MACE 0.3.16 calculations at the MACE-MPA-0 level gave the Debye temperature and shear modulus of the 11 crystals that contain hafnium listed here.

| crystal | structure | elastic Debye temperature (K) | shear modulus (GPa) |
|---|---|---|---|
| HfTiN2 | P-6m2 | 603 | 160 |
| Hf2Ti2AlN5 | Imm2 | 602 | 138 |
| HfMo2N3 | P-6m2 | 570 | 152 |
| ZrHf2TiN4 | C2/m | 538 | 134 |
| Sc2HfO5 | Cmc2_1 | 498 | 67 |
| SrCaHf2O6 | P4/mmm | 495 | 89 |
| ZrHfGe2O8 | P-4m2 | 449 | 58 |
| Sc2HfGeO7 | Cm | 410 | 43 |
| HfSiS4 | I4_1/amd | 317 | 30 |
| Mg2Hf | cubic Laves | 304 | 38 |
| HfMoTe2Se2 | P2/m | 174 | 18 |

Shear modulus and Debye temperature mostly rise together here. One exception: HfMo2N3 has a higher shear modulus than Hf2Ti2AlN5 (152 GPa against 138 GPa), while its Debye temperature is lower (570 K against 602 K). The highest Debye temperature belongs to HfTiN2, the lowest to HfMoTe2Se2.